### Calculated values: band gaps of crystals of space group Cm

Calculations with LDA in VASP 6.6.1 supplied the band gaps of the 11 crystals of space group Cm shown in the table. Before these calculations, the structures had been relaxed using PBE. The mean atomic mass is determined by the formula and is independent of the calculations.

| crystal | band gap (eV) | mean atomic mass (u) |
|---|---|---|
| TiSiN2O | 1.944 | 24.0 |
| ZrSiN2O | 2.623 | 32.7 |
| Zn6Al3GaO12 | 1.417 | 33.4 |
| Al3In2BN6 | 1.599 | 33.8 |
| HfSiN2O | 2.921 | 50.1 |
| Ag4GeCS6 | 0.573 | 59.0 |
| Ga2Co3Sn2 | 0.000 | 79.1 |
| Pd5Pt3Si8 | 0.000 | 83.9 |
| Na2MnSnTe4 | 0.000 | 91.3 |
| Ga2Pd3Sn2 | 0.000 | 99.4 |
| NbVW2 | 0.000 | 127.9 |

- Replacing one element by the heavier members of its group raises the band gap at every step: TiSiN2O 1.944 eV, ZrSiN2O 2.623 eV, HfSiN2O 2.921 eV.
- On the whole, the band gap falls as the mean atomic mass rises, though the trend admits exceptions.
- One departure from the trend concerns HfSiN2O and TiSiN2O. The mean atomic mass is 50.1 u for HfSiN2O and 24.0 u for TiSiN2O, while the band gap is 2.921 eV and 1.944 eV respectively, so the band gap of HfSiN2O is larger.
- Of the entries, 4 contain nitrogen. Their band gap averages 2.272 eV, against 0.284 eV for the others.

The results say nothing about whether all of these crystals can be produced, and some are purely hypothetical.